## Films with (001) faces: density of states near the Fermi level and work function

The table lists the density of states near the Fermi level and work function of 8 films with (001) faces, calculated with RPBE in VASP. Structures come from an earlier relaxation with PBE.

```
crystal,crystal structure,film,DOS within 0.2 eV of the Fermi level (states/eV per atom),work function (eV)
ZrC(001),rock salt,9.4 Å,0.2,3.7
ScSb(001),rock salt,11.8 Å,0.2,4.2
Cu2Ag3(001),–,"10 Å, Cu at the surface",0.3,4.1
PdSe2(001),Pa-3,12.5 Å,0.5,4.8
RhSi(001),P2_1/c,5.1 Å,0.5,4.4
CoCu2(001),I4/mmm,22.5 Å,0.8,4.4
TiSi2(001),Fddd,6.4 Å,0.9,3.7
TiSiGe(001),C2/c,6.5 Å,1.0,3.8
```

There is no clear link between density of states near the Fermi level and work function here.